The following table holds 7 films that contain oxygen together with their ionisation energy, band gap and electron affinity, all calculated by me with PBEsol+D3(BJ) in GPAW 26.7.0. The geometries come from a prior relaxation with PBE.

```
crystal         crystal structure                    film  ionisation energy (eV)  band gap (eV)  electron affinity (eV)
CaO(001)                rock salt                  19.4 Å                   4.141          3.065                   1.076
MgO(001)                rock salt                  17.0 Å                   5.376          3.741                   1.635
Mg2ZnSnO4(001)                  –  9 Å, Sn at the surface                   4.617          1.847                   2.770
MgZnO2(001)                     –  9 Å, Zn at the surface                   4.669          1.266                   3.402
In2O3(0001)                  R-3c                   4.9 Å                   5.786          1.144                   4.642
ZnO(10-10)               wurtzite                  11.4 Å                   5.905          0.853                   5.052
GeO2(100)                  rutile                  11.2 Å                   8.283          1.725                   6.558
```

In this table MgO(001) has the largest band gap, 3.741 eV, and ZnO(10-10) the smallest, 0.853 eV. The band gap and the electron affinity tend to move in opposite directions: where the band gap is larger, the electron affinity is mostly smaller. One counterexample is GeO2(100) compared with In2O3(0001). Its band gap is larger (1.725 eV versus 1.144 eV), while its electron affinity is larger (6.558 eV versus 4.642 eV). Split into two groups, the table gives a mean band gap of 1.322 eV for the 3 crystals that contain zinc and 2.419 eV for all others.